Below are the volume per atom, density of states near the Fermi level and elastic constant C44 of 10 crystals that contain cadmium. They were calculated, not measured. The method was PBE, and the program was VASP 6.6.1. The mean atomic mass was taken from the formula. The calculations do not affect it.

```
crystal	mean atomic mass (u)	volume per atom (Å³)	DOS within 0.2 eV of the Fermi level (states/eV per atom)	C44 (GPa)
Li2LaCd (Heusler)	66	23.4	1.17	8.19
Cd2SnSeS2 (P3m1)	81	28.5	0.12	14.43
Cd3SnTe4 (P4/mmm)	121	29.7	0.29	18.55
Cd2TeSe (P4/mmm)	108	26.3	0.33	19.91
Cd3TeSe2 (P-3m1)	104	25.3	0.23	27.65
CdAu (WC type)	155	19.7	0.32	36.72
CdPd (WC type)	109	17.9	0.41	44.41
CdAg (CsCl type)	110	19.5	0.27	45.20
Cd3Mo (Cu3Au type)	108	19.2	0.52	64.72
CdFeCo2 (Heusler)	72	13.3	0.96	79.60
```

Crystals with a larger volume per atom mostly have a lower elastic constant C44. An exception appears with Cd3SnTe4 and Li2LaCd. With 29.7 Å³, Cd3SnTe4 has the larger volume per atom, while Li2LaCd has 23.4 Å³. The elastic constant C44 of Cd3SnTe4, 18.55 GPa, is higher than the 8.19 GPa of Li2LaCd.

The 3 crystals that contain selenium have a mean elastic constant C44 of 20.66 GPa. The others have a mean of 42.48 GPa. Sorted by elastic constant C44, the table starts with Li2LaCd at 8.19 GPa. It ends with CdFeCo2 at 79.60 GPa.

With PBE, volumes are usually slightly overestimated. This makes densities slightly too low.